## Crystals with the half-Heusler structure: computed maximum zone-centre phonon frequency without LO shift, density and lattice parameter a

For 9 crystals with the half-Heusler structure, the maximum zone-centre phonon frequency without LO shift, density and lattice parameter a given here come from PBEsol calculations run in VASP 6.6.1.

| crystal | max. phonon at Γ, no LO shift (cm⁻¹) | density (g/cm³) | a (Å) |
|---|---|---|---|
| LaPtBi | 135 | 11.16 | 6.863 |
| CdHgSb | 96 | 9.03 | 6.839 |
| TaTlPt | 170 | 15.85 | 6.242 |
| NaZnP | 296 | 3.57 | 6.054 |
| NbRhSi | 294 | 7.45 | 5.844 |
| ZrNiGe | 254 | 7.49 | 5.821 |
| NiSiAs | 232 | 6.03 | 5.626 |
| MgNiP | 325 | 4.43 | 5.548 |
| VFeSi | 345 | 5.72 | 5.390 |

Where the maximum zone-centre phonon frequency without LO shift is higher, the density is mostly lower. Compare TaTlPt with CdHgSb: the maximum zone-centre phonon frequency without LO shift is 170 cm⁻¹ against 96 cm⁻¹, while the density is 15.85 g/cm³ against 9.03 g/cm³, so the density of TaTlPt is higher despite its higher maximum zone-centre phonon frequency without LO shift. Among these crystals, the highest maximum zone-centre phonon frequency without LO shift belongs to VFeSi and the lowest maximum zone-centre phonon frequency without LO shift to CdHgSb.